On the ionisation energy and band gap of films that contain hafnium

The ionisation energy and band gap of 15 films that contain hafnium were calculated with PBE by means of VASP. The values are reported in the table below. The geometries had been obtained in advance by relaxation with PBEsol.

```
crystal            crystal structure                   film  ionisation energy (eV)  band gap (eV)
HfSiO4(110)                 I4_1/amd                 11.6 Å                   7.894           4.61
Hf3SiO8(010)                    Cmmm                  9.9 Å                   7.076           2.18
HfMoO5(100)                   Pmn2_1                  9.6 Å                   6.946           1.50
Cs2HfCl6(111)                  Fm-3m                 17.8 Å                   6.801           4.26
ZrHfO4(001)                   P2_1/c                 10.7 Å                   6.536           3.60
HfO2(001)                     rutile                  9.6 Å                   6.049           3.98
HfTiO4(100)                     C2/m                  5.0 Å                   5.928           2.70
Y2HfSiO7(010)                     Cm                 13.8 Å                   5.587           3.90
ZrHfS4(010)                   P2_1/m                  7.5 Å                   5.570           1.17
RbHfAgTe3(010)                P2_1/m                  4.2 Å                   5.181           1.46
BaSrHf2O6(100)                 I-42m                  5.8 Å                   4.899           3.49
Hf3V2O10(001)                      –  8 Å, V at the surface                   4.893           0.83
Hf2N2O(100)                     C2/m                 17.8 Å                   4.778           1.97
Hf2NiPtGe2(11-20)                R3m                  4.2 Å                   4.051           0.25
BaHfN2(11-20)                    R3m                  7.3 Å                   2.928           0.55
```

A tendency is seen for the band gap to increase with the ionisation energy: crystals with a higher ionisation energy mostly show a larger band gap. The tendency does not hold for HfMoO5(100) and Y2HfSiO7(010). Here HfMoO5(100) has the higher ionisation energy (6.946 eV, against 5.587 eV for Y2HfSiO7(010)), but its band gap, 1.50 eV, is smaller than the 3.90 eV found for Y2HfSiO7(010). Another deviation is observed for Hf3SiO8(010) and HfO2(001). Of the two, the higher ionisation energy belongs to Hf3SiO8(010), at 7.076 eV against 6.049 eV, whereas the band gap of Hf3SiO8(010) is smaller, at 2.18 eV against 3.98 eV. Among the crystals listed, HfSiO4(110) has the highest ionisation energy, at 7.894 eV, whereas the lowest ionisation energy, 2.928 eV, belongs to BaHfN2(11-20). When the 3 crystals that contain silicon are taken separately, their ionisation energies average 6.852 eV. The other crystals average 5.380 eV. The comparison of BaSrHf2O6(100) with Hf3V2O10(001) is instructive. With an ionisation energy of 4.899 eV and 4.893 eV, respectively, the two are almost alike in this respect, but their band gaps of 3.49 eV and 0.83 eV are clearly distinct.